Using SIESTA and RPBE, we calculated the volume per atom and minimum direct gap of 9 crystals that contain zirconium, and the table that follows lists them for each crystal.

| crystal | structure | volume per atom (Å³) | minimum direct gap (eV) |
|---|---|---|---|
| Zr4Co4BiSb3 | P-43m | 19.69 | 1.209 |
| ZrTiSn2O6 | Amm2 | 15.37 | 1.721 |
| ZrHfPb2O6 | P4mm | 15.13 | 2.425 |
| Ba2ZrTiO6 | Amm2 | 14.52 | 2.345 |
| Mg2ZrTiO6 | Amm2 | 14.42 | 3.256 |
| ZrSi3C4 | R3m | 12.15 | 1.104 |
| ZrO2 | P4_2/nmc | 11.86 | 4.034 |
| ZrHfO4 | P4/nbm | 11.54 | 3.863 |
| ZrSiO4 | I4_1/amd | 11.37 | 4.581 |

As a rule, though not without exceptions, the crystals whose minimum direct gap is larger are those whose volume per atom is smaller. Not every pair follows the trend. Compare ZrHfPb2O6 and ZrSi3C4: the minimum direct gap is 2.425 eV for ZrHfPb2O6 and 1.104 eV for ZrSi3C4, while the volume per atom is 15.13 Å³ and 12.15 Å³, so here the volume per atom is larger for the crystal whose minimum direct gap is larger.